Listed below are the minimum optical phonon frequency, formation energy and maximum zone-centre phonon frequency without LO shift of 17 crystals of space group Cm. All values were obtained from MACE-MPA-0 calculations in MACE.

| crystal | min. optical phonon at Γ (cm⁻¹) | formation energy (eV/atom) | max. phonon at Γ, no LO shift (cm⁻¹) |
|---|---|---|---|
| Mg5SeS4 | 71 | -1.38 | 342.13 |
| CoNi3Pt2 | 95 | -0.04 | 254.06 |
| AlGa3O6 | 110 | -2.30 | 728.51 |
| InAgHg2Se4 | 18 | -0.31 | 191.96 |
| MnCd5Te4Se2 | 33 | -0.49 | 195.94 |
| Y2TaPO8 | -445 | -3.01 | 890.00 |
| YSc2In3N6 | 85 | -0.77 | 553.01 |
| Ge2BiSbTe5 | -74 | -0.12 | 156.15 |
| Fe3NiP4 | -104 | -0.32 | 301.11 |
| Al2Cd3SnO8 | 65 | -1.96 | 648.63 |
| Al4As3P | 85 | -0.52 | 389.03 |
| Zn4B3SbO10 | 39 | -1.92 | 1324.66 |
| YAl4InN6 | 87 | -1.11 | 746.95 |
| Y2SiGeO7 | 98 | -3.08 | 957.41 |
| AlGa7Sb3As5 | 47 | -0.27 | 312.67 |
| Mg3Zn2HgO6 | 36 | -1.94 | 571.58 |
| Al2GaInSe6 | 37 | -0.65 | 385.98 |

With -0.04 eV/atom, the formation energy of CoNi3Pt2 is the highest in the set. With -3.08 eV/atom, that of Y2SiGeO7 is the lowest. In general, the formation energy is lower where the maximum zone-centre phonon frequency without LO shift is higher. One deviation concerns Zn4B3SbO10 and AlGa3O6: with 1324.66 cm⁻¹ against 728.51 cm⁻¹, Zn4B3SbO10 has the higher maximum zone-centre phonon frequency without LO shift, yet its formation energy, -1.92 eV/atom, is higher than the -2.30 eV/atom of AlGa3O6. For the 6 crystals that contain oxygen, the mean formation energy is -2.37 eV/atom. For the remaining crystals it is -0.54 eV/atom. Negative frequencies in the table denote imaginary modes. Their presence indicates that the structure is not stable in this form. These results do not show that every listed crystal can be prepared. Some of the structures are hypothetical.